The following table contains calculated values of band gap, ionisation energy and electron affinity for 7 films that contain selenium. The calculations were carried out in GPAW 26.7.0 with LDA. Before these calculations, the crystal structures had been relaxed with HSE06.

| crystal | crystal structure | film | band gap (eV) | ionisation energy (eV) | electron affinity (eV) |
|---|---|---|---|---|---|
| Pb3TeSe2(110) | P2/m | 3.8 Å | 0.229 | 4.26 | 4.034 |
| CdSn4Se5(110) | I4/m | 13.2 Å | 0.402 | 4.51 | 4.112 |
| Ba2HfSe4(100) | I4/mmm | 12.8 Å | 0.663 | 4.65 | 3.986 |
| Ag2SnTe2Se(010) | Cmc2_1 | 6.7 Å | 0.783 | 5.43 | 4.649 |
| SrAgBiSe3(010) | P2_1/m | 10.4 Å | 1.388 | 5.61 | 4.225 |
| Zn2BeTeSe2(11-20) | P3m1 | 9.9 Å | 1.742 | 5.77 | 4.031 |
| SrAlGaSe4(101) | P4/nbm | 12.0 Å | 1.807 | 5.97 | 4.158 |

The largest band gap in the table is found for SrAlGaSe4(101) (1.807 eV), and the smallest band gap for Pb3TeSe2(110) (0.229 eV). Without exception, each crystal takes the same place in the order by ionisation energy as in the order by band gap.